The table gives the transverse speed of sound, elastic constant C11 and Young's modulus calculated for 13 crystals that contain platinum. The calculations were performed with UPET 0.3.1 at the PET-OMAD-S level.

```
crystal      structure  transverse speed of sound (km/s)  C11 (GPa)  Young's modulus (GPa)
VPt             P4/mmm                             3.235     533.28                  387.5
AgPtRh3            R3m                             2.619     405.97                  255.1
ZnPt            P4/mmm                             2.081     301.71                  179.9
TiPtGe    half-Heusler                             2.399     205.93                  155.3
Mg2Pt3O8        P6_3mc                             2.606     294.67                  153.0
LiAl2Pt        Heusler                             2.545     143.51                  132.0
Ag3Pt         P6_3/mmc                             1.888     204.17                  128.5
LuPtSb    half-Heusler                             2.003     168.06                  125.8
AuPt              R-3m                             1.373     321.35                  109.2
SrGa3Pt           I4mm                             1.872     104.58                   75.7
LiIn2Pt        Heusler                             1.630     105.63                   75.4
PtGe2         fluorite                             0.984     141.63                   29.6
PtGe       zinc blende                             0.379     119.36                    4.5
```

A higher transverse speed of sound is generally accompanied by a higher Young's modulus, although the trend is not strict. Contrary to this tendency, Mg2Pt3O8 has a higher transverse speed of sound than ZnPt (2.606 km/s against 2.081 km/s), while its Young's modulus is lower (153.0 GPa against 179.9 GPa). The 3 crystals that contain germanium have a mean transverse speed of sound of 1.254 km/s, compared with 2.185 km/s for the others.